### Calculated density, band gap and volume per atom of crystals of space group Cm

For 11 crystals of space group Cm, we calculated the density, band gap and volume per atom with HSE06, using the unnamed code, and collect the results in the following table. No calculation is needed for the mean atomic mass, which follows from the formula.

| crystal | mean atomic mass (u) | density (g/cm³) | band gap (eV) | volume per atom (Å³) |
|---|---|---|---|---|
| Al2CoPd6 | 83.5 | 9.569 | 0.00 | 14.5 |
| Si2GeC | 35.2 | 3.931 | 1.49 | 14.9 |
| Sr2LiPt | 94.3 | 4.714 | 0.00 | 33.2 |
| LaY3O6 | 50.2 | 5.860 | 5.53 | 14.2 |
| NbW2CN2 | 83.4 | 13.449 | 0.00 | 10.3 |
| MgCd5S6 | 64.9 | 4.312 | 2.43 | 25.0 |
| La3YO6 | 60.2 | 6.389 | 5.38 | 15.6 |
| Zr3SnO8 | 43.4 | 4.950 | 5.54 | 14.5 |
| ZrNbV4 | 64.6 | 6.898 | 0.00 | 15.6 |
| Ga2AsN | 57.1 | 5.842 | 1.28 | 16.2 |
| MgInAgSe3 | 80.7 | 4.840 | 1.19 | 27.7 |

MgCd5S6 and ZrNbV4 have nearly the same mean atomic mass (64.9 u and 64.6 u), but their band gap differs clearly: 2.43 eV for MgCd5S6 and 0.00 eV for ZrNbV4. Looking down the table, one sees that the band gap mostly runs opposite to the mean atomic mass: crystals with a higher mean atomic mass usually have a smaller band gap. LaY3O6 is an exception to this trend: its mean atomic mass is higher than that of Si2GeC (50.2 u against 35.2 u), yet its band gap is larger (5.53 eV against 1.49 eV). The tendency is broken again by MgCd5S6 and Ga2AsN. For MgCd5S6 we find a higher mean atomic mass than for Ga2AsN, namely 64.9 u against 57.1 u, and yet a band gap of 2.43 eV, which is larger than the 1.28 eV found for Ga2AsN. The mean band gap is 5.48 eV for the 3 crystals that contain oxygen and 0.80 eV for all other entries.